This table covers 14 crystals of space group Immm that contain carbon. Its columns show the lattice parameter a, lattice parameter b, density and density of states near the Fermi level. Each value is the result of a calculation with PBE, done in GPAW 26.7.0.

```
crystal    a (Å)   b (Å)  density (g/cm³)  DOS within 0.2 eV of the Fermi level (states/eV per atom)
TiTa2C3     3.14  4.4373             11.3                                                        0.3
Hf2TaC3     3.24  4.5917             13.1                                                        0.2
HfTa4C5     3.19  4.5134             13.9                                                        0.3
Ta2NbC3     3.17  4.4774             12.1                                                        0.3
Zr2TiC3     3.25  4.6033              6.1                                                        0.2
Ti2TaC3     3.10  4.3918              8.2                                                        0.3
NbMo3SiC3   4.59  4.6302              7.7                                                        0.7
Ta3NbSiC3   4.66  4.6962             11.5                                                        0.4
TaNb2C3     3.17  4.4727              9.9                                                        0.3
Ta2NbV2C5   3.10  4.3830              9.8                                                        0.5
ZrNb2CN2    3.19  4.5141              7.7                                                        0.4
Ta2VC3      3.11  4.4013             11.7                                                        0.4
Sc3NiC4     3.44  4.3708              4.5                                                        0.3
ZrTi2C3     3.16  4.4830              5.5                                                        0.2
```

Knowing the lattice parameter b of a crystal in this table tells you little about its density.